## Summary of maximum zone-centre phonon frequency without LO shift, static permittivity, mean nearest-neighbour distance and minimum direct gap across crystals that contain oxygen

Entries: 7 crystals that contain oxygen. Columns: maximum zone-centre phonon frequency without LO shift, static permittivity, mean nearest-neighbour distance and minimum direct gap, as calculated with PBEsol+U in the unnamed code.

```
crystal  structure  max. phonon at Γ, no LO shift (cm⁻¹)  static relative permittivity  mean nearest-neighbour distance (Å)  minimum direct gap (eV)
TiO2        rutile                                 792.4                          75.4                                 1.95                     2.32
ScAuO2    P6_3/mmc                                 689.9                          15.1                                 2.05                     1.90
SiO2        rutile                                 924.5                          10.9                                 1.77                     5.35
CuScO2    P6_3/mmc                                 732.1                          12.5                                 1.91                     3.19
MgZnO2        R-3m                                 536.5                          16.2                                 2.11                     3.16
ScAuO2        R-3m                                 661.5                          15.2                                 2.05                     1.79
GeO2        rutile                                 817.0                          14.1                                 1.88                     1.57
```

As a rule, though not without exceptions, a crystal with a larger mean nearest-neighbour distance also has a higher static permittivity. The comparison between ScAuO2 (P6_3/mmc) and TiO2 breaks the pattern. The mean nearest-neighbour distance is 2.05 Å for ScAuO2 (P6_3/mmc) and 1.95 Å for TiO2, but the static permittivity of ScAuO2 (P6_3/mmc), 15.1, is lower than the 75.4 found for TiO2. Of all entries, TiO2 has the highest static permittivity at 75.4, while SiO2 has the lowest at 10.9.